### Sheets that contain carbon: density of states near the Fermi level and energy above the bulk

The table lists the density of states near the Fermi level and energy above the bulk of 10 sheets that contain carbon, all calculated with rev-vdW-DF2 in VASP 6.6.1.

| crystal | form | DOS within 0.2 eV of the Fermi level (states/eV per atom) | energy above the bulk (J/m²) |
|---|---|---|---|
| LiC12 | 3 layers | 0.138 | 0.46 |
| Ge2PbC3 | single layer | 0.172 | 0.44 |
| Si4Ge2SnC3 | single layer | 0.180 | 0.29 |
| B2TeC | 4 layers | 0.228 | 0.64 |
| Si3SnPbC3 | 2 layers | 0.230 | 0.53 |
| SiSnPbC | 2 layers | 0.274 | 0.33 |
| Nb2CS2 | 3 layers | 0.316 | 0.42 |
| VInGeC | 2 layers | 0.413 | 0.51 |
| Pb3SeC | single layer | 0.451 | 0.47 |
| Ti2Te2C | single layer | 0.875 | 0.38 |

Of the crystals in the table, B2TeC has the highest energy above the bulk, at 0.64 J/m², and Si4Ge2SnC3 the lowest, at 0.29 J/m². Whether the energy above the bulk is high or low tells little about the density of states near the Fermi level of these crystals. A mean energy above the bulk of 0.38 J/m² is found for the 3 crystals that contain silicon, and of 0.47 J/m² for the rest.